Calculated refractive index, static permittivity, volume per atom and effective electron mass of crystals that contain zinc

r2SCAN calculations in the unnamed plane-wave code give the refractive index, static permittivity, volume per atom and effective electron mass of the 6 crystals that contain zinc listed here. Calculations of this kind do not show whether all these crystals can be made. Some exist only on paper.

| crystal | structure | long-wavelength refractive index | static relative permittivity | volume per atom (Å³) | electron mass (mₑ) |
|---|---|---|---|---|---|
| SrZn2O3 | Immm | 2.04 | 21 | 12.305 | 0.30 |
| Mg3ZnO4 | Pm-3m | 1.85 | 12 | 9.413 | 0.30 |
| Mg2ZnHgTe4 | I-42m | 2.66 | 11 | 32.794 | 0.14 |
| ZnCd2Te3 | Cmc2_1 | 2.73 | 10 | 32.871 | 0.10 |
| NaZn2AlTe4 | I-42m | 2.56 | 9 | 31.257 | 0.16 |
| Zn2AlInO5 | P6_3/mmc | 1.95 | 9 | 11.348 | 0.28 |

Every crystal holds the same place whether sorted by volume per atom or by refractive index. The 3 crystals that contain tellurium have a mean volume per atom of 32.307 Å³, the others one of 11.022 Å³.